### Crystals of two elements compared by minimum optical phonon frequency, density and maximum zone-centre phonon frequency without LO shift

Using Quantum ESPRESSO 7.5 with PBEsol, we obtained the minimum optical phonon frequency, density and maximum zone-centre phonon frequency without LO shift of 13 crystals of two elements, listed in the table below.

| crystal | min. optical phonon at Γ (cm⁻¹) | density (g/cm³) | max. phonon at Γ, no LO shift (cm⁻¹) |
|---|---|---|---|
| Li3Cd (Fm-3m) | 179.2 | 3.1 | 352.85 |
| KO (P-62m) | 108.5 | 2.6 | 866.04 |
| Mg3As2 (P-3m1) | 108.9 | 3.5 | 283.73 |
| LiN3 (C2/m) | 115.0 | 1.9 | 2234.94 |
| SiO2 (I-42d) | 132.6 | 2.2 | 1104.14 |
| CdS (NiAs type) | 59.8 | 6.0 | 263.10 |
| VAl3 (I4/mmm) | 221.2 | 3.8 | 391.66 |
| LiC (Immm) | 290.8 | 1.4 | 1885.91 |
| RuP4 (P2_1/c) | 185.9 | 4.9 | 514.06 |
| Ti3Hg (Pm-3n) | 93.5 | 8.5 | 326.26 |
| LiAu3 (Cu3Au type) | 93.3 | 15.7 | 302.48 |
| SiTe2 (I-42d) | 39.5 | 4.9 | 374.40 |
| CuS2 (Pa-3) | 102.6 | 4.6 | 505.71 |

- Crystals with a higher maximum zone-centre phonon frequency without LO shift mostly have a lower density.
- Compare RuP4 and Li3Cd: the maximum zone-centre phonon frequency without LO shift is 514.06 cm⁻¹ for RuP4 and 352.85 cm⁻¹ for Li3Cd, while the density is 4.9 g/cm³ and 3.1 g/cm³. Against the tendency, the density of RuP4 is higher.
- The density is highest for LiAu3 at 15.7 g/cm³ and lowest for LiC at 1.4 g/cm³.